Below are 9 crystals of space group Imm2 that contain sulfur. Their band gap, lattice parameter a and density come from LDA calculations carried out in SIESTA. Only the mean atomic mass is taken from the formula. The other values are calculated.

```
crystal     band gap (eV)  mean atomic mass (u)   a (Å)  density (g/cm³)
Mg5TeSe2S2          1.839                 47.12  4.1846            3.044
TiMo3S8             0.000                 49.35  3.1492            4.857
NbMo3S8             0.000                 53.10  3.1702            5.154
Zn5TeSe2S2          0.944                 67.66  3.9614            5.125
Mo2TeS3             0.282                 69.28  3.2183            6.003
Zn5TeSe3S           1.120                 72.35  4.0069            5.319
Ta3WS8              0.000                 81.93  3.2362            7.877
W3MoSe2S6           0.741                 83.15  3.1634            7.810
Hf2SeS              0.000                117.00  3.3940           11.149
```

Comparing any two crystals, the one with the larger band gap usually has the larger lattice parameter a too. W3MoSe2S6 and Hf2SeS go against this tendency: W3MoSe2S6 has the larger band gap (0.741 eV against 0.000 eV), yet its lattice parameter a, 3.1634 Å, is smaller than that of Hf2SeS, 3.3940 Å. The 4 crystals that contain tellurium have a mean band gap of 1.046 eV, the others one of 0.148 eV.